What follows are 15 crystals of two elements with their Debye temperature, mean nearest-neighbour distance, elastic constant C13 and elastic constant C12. Every value comes from our own PET-OMat-S calculations in UPET.

```
crystal,structure,elastic Debye temperature (K),mean nearest-neighbour distance (Å),C13 (GPa),C12 (GPa)
Li2Zn,P6/mmm,325.71,2.602,8.4,17.6
Tl2Te5,I4/m,124.53,2.964,14.4,3.9
InBi,P4/nmm,121.80,3.170,33.2,34.7
Si3P4,P6_3/m,440.15,2.251,49.4,64.5
ZrAl3,I4/mmm,545.93,2.841,56.0,55.2
Hf5S4,I4/m,293.76,2.647,66.6,78.4
Ag3Rh,P-6m2,251.59,2.836,70.2,103.0
HfAg3,P6_3/mmc,206.10,2.937,80.8,87.7
Co3Cu,P-6m2,434.16,2.458,91.9,138.8
GaPd2,P-62m,271.54,2.617,119.5,138.2
ZrB2,P6/mmm,910.24,2.071,123.9,38.1
WGe,WC type,320.97,2.611,186.6,162.1
CrW4,R-3m,365.17,2.697,191.5,190.0
TaRu,P4/mmm,282.87,2.757,192.0,195.3
MoB2,P6/mmm,734.26,1.970,214.9,108.9
```

The Debye temperature ranges from 121.80 K for InBi up to 910.24 K for ZrB2. On the whole, the Debye temperature goes down as the mean nearest-neighbour distance goes up. Expect some exceptions. An exception to watch for is ZrAl3. Its mean nearest-neighbour distance of 2.841 Å is above the 2.617 Å of GaPd2, and still its Debye temperature (545.93 K) is higher than that of GaPd2 (271.54 K).